Minimum optical phonon frequency, elastic constant C33 and elastic constant C12: results for crystals of space group R-3m

This table holds minimum optical phonon frequency, elastic constant C33 and elastic constant C12 for 9 crystals of space group R-3m. The calculations used LDA as implemented in SIESTA.

| crystal | min. optical phonon at Γ (cm⁻¹) | C33 (GPa) | C12 (GPa) |
|---|---|---|---|
| Mg2ZnCdO4 | 102.31 | 326.23 | 110.67 |
| YAgO2 | 87.38 | 290.23 | 68.29 |
| HgSnS2 | 81.36 | 105.53 | 68.04 |
| NbInS4 | -29.22 | 118.63 | 54.80 |
| CsCd4P3 | 41.63 | 84.60 | 49.00 |
| MgPbSe2 | 73.76 | 102.27 | 37.86 |
| CaPbSe2 | 73.47 | 90.96 | 29.90 |
| SrPbSe2 | 65.07 | 80.67 | 27.21 |
| NaN3 | 140.65 | 123.83 | 20.06 |

- The elastic constant C33 and the minimum optical phonon frequency mostly go together: a higher elastic constant C33 usually means a higher minimum optical phonon frequency.
- Compare NbInS4 and CaPbSe2. NbInS4 has a higher elastic constant C33 (118.63 GPa, against 90.96 GPa for CaPbSe2), but a lower minimum optical phonon frequency (-29.22 cm⁻¹, against 73.47 cm⁻¹).
- The series MgPbSe2 73.76 cm⁻¹, CaPbSe2 73.47 cm⁻¹, SrPbSe2 65.07 cm⁻¹ shows the minimum optical phonon frequency decreasing steadily down the group.
- The minimum optical phonon frequency is highest for NaN3, with 140.65 cm⁻¹, and lowest for NbInS4, with -29.22 cm⁻¹.

The table lists phonon frequencies. A negative entry is an imaginary frequency. It shows that the structure is not stable in this form.